### Density and transverse speed of sound in a set of crystals that contain mercury

Listed here are 7 crystals that contain mercury with their density and transverse speed of sound, calculated at the SG4 level using VASP.

| crystal | structure | density (g/cm³) | transverse speed of sound (km/s) |
|---|---|---|---|
| GaHgSbSe | R3m | 6.8 | 1.8 |
| GaHgSbTe | R3m | 6.9 | 1.7 |
| GaAgHg2Te4 | I-42m | 7.0 | 1.5 |
| Hg3PbTe4 | P-43m | 7.3 | 0.8 |
| HgS | zinc blende | 7.6 | 1.4 |
| Hg2SeS | P-4m2 | 7.8 | 1.3 |
| HgSe | zinc blende | 8.0 | 1.3 |

At 8.0 g/cm³, the density of HgSe is the highest in the set. The lowest density belongs to GaHgSbSe, with 6.8 g/cm³. Crystals with a higher density mostly have a lower transverse speed of sound. Hg2SeS does not fit this tendency: its density is higher than that of Hg3PbTe4 (7.8 g/cm³ against 7.3 g/cm³), yet its transverse speed of sound is higher (1.3 km/s against 0.8 km/s). The mean density is 6.9 g/cm³ for the 3 crystals that contain gallium and 7.7 g/cm³ for the others.